The table below lists the band gaps of 9 crystals that contain iodine, as calculated with PBE+D3(BJ) in GPAW. The geometries were taken from an earlier relaxation with PBEsol. The mean atomic mass is included for reference. It is determined by the formula, not by the calculations. Band gaps from PBE+D3(BJ) are, as a rule, smaller than those measured.

| crystal | structure | mean atomic mass (u) | band gap (eV) |
|---|---|---|---|
| Na2SnPbI6 | P4/mmm | 113 | 0.5 |
| Ag5I2Cl3 | Immm | 90 | 0.8 |
| Sb2SeSI2 | Pmn2_1 | 101 | 1.2 |
| CsPbI3 | cubic perovskite | 144 | 1.3 |
| SbSI | P2_1/m | 94 | 1.4 |
| NaSr2IO6 | Fm-3m | 42 | 2.7 |
| NaI | rock salt | 75 | 3.8 |
| LiI | wurtzite | 67 | 4.5 |
| LiI | zinc blende | 67 | 4.5 |

In general, crystals with a larger band gap have a lower mean atomic mass, although the relation is not strict. The tendency is not followed by CsPbI3 and Ag5I2Cl3. Here CsPbI3 has the larger band gap, 1.3 eV compared with 0.8 eV, while its mean atomic mass of 144 u is higher than the value of 90 u for Ag5I2Cl3.